# The surface energy and maximum atomic spin moment of films that contain iron

The table lists the surface energy and maximum atomic spin moment of 7 films that contain iron, calculated with PBEsol in GPAW.

| crystal | crystal structure | film | surface energy (J/m²) | max. spin moment of an atom (μB) |
|---|---|---|---|---|
| KFeCl3(001) | Pnma | 7.1 Å | 0.254 | 3.4 |
| FeNi(11-20) | WC type | 3.7 Å | 2.616 | 2.9 |
| FeNi3(100) | Pmmn | 6.0 Å | 2.364 | 2.8 |
| MnFe6(100) | C2/m | 4.4 Å | 3.130 | 2.6 |
| Fe2NiRu(110) | P4/mmm | 4.2 Å | 2.357 | 2.6 |
| Fe3Ge(111) | Cu3Au type | 4.2 Å | 1.884 | 2.3 |
| LaFeGe3(100) | I4mm | 6.5 Å | 1.302 | 2.0 |

Among the crystals listed, KFeCl3(001) has the largest maximum atomic spin moment, at 3.4 μB, and LaFeGe3(100) the smallest maximum atomic spin moment, at 2.0 μB. No consistent trend connects the surface energy with the maximum atomic spin moment in this table.